Computed distance to the site's neighbours and change in volume per atom across point defects in crystals that contain strontium

The table below lists the distance to the site's neighbours and change in volume per atom of 11 point defects in crystals that contain strontium, all calculated with MACE-MPA-0+D3(BJ) in MACE 0.3.16.

\begin{tabular}{lrrrr}
\hline
crystal & crystal structure & defect & mean distance to neighbours (Å) & change in volume (\%) \\
\hline
SrH4O3 & Pmc2\_1 & Y-doped, cell of 32 atoms & 2.77 & -6.170 \\
Ba2SrPbO & P4/mmm & 25\% Zr, +3.6\% biaxial strain in the (001) plane & 2.06 & -2.474 \\
SrSe & I4/mmm & La-doped, +3\% biaxial strain in the (001) plane, cell of 32 atoms & 3.08 & -0.460 \\
Sr2SnS4 & Ama2 & 6.25\% Cl & 2.51 & -0.260 \\
BaSrTi2O6 & Pm & 12.5\% V & 1.96 & -0.231 \\
Sr3P4 & Fdd2 & S-doped, cell of 28 atoms & 2.53 & 0.413 \\
BaSrCd4P4 & C2/m & Se-doped, cell of 30 atoms & 2.86 & 0.647 \\
Sr3LiSbO6 & R-3c & Zn-doped, cell of 44 atoms & 2.24 & 0.811 \\
SrSi2 & P4\_132 & As-doped, cell of 24 atoms & 2.51 & 0.922 \\
Sr2IN & R-3m & C-doped, cell of 28 atoms & 2.72 & 1.058 \\
SrAl4O7 & C2/c & Cd-doped, cell of 48 atoms & 2.16 & 1.979 \\
\hline
\end{tabular}

Knowing the distance to the site's neighbours of a crystal here tells you little about its change in volume per atom, since the two show no clear connection.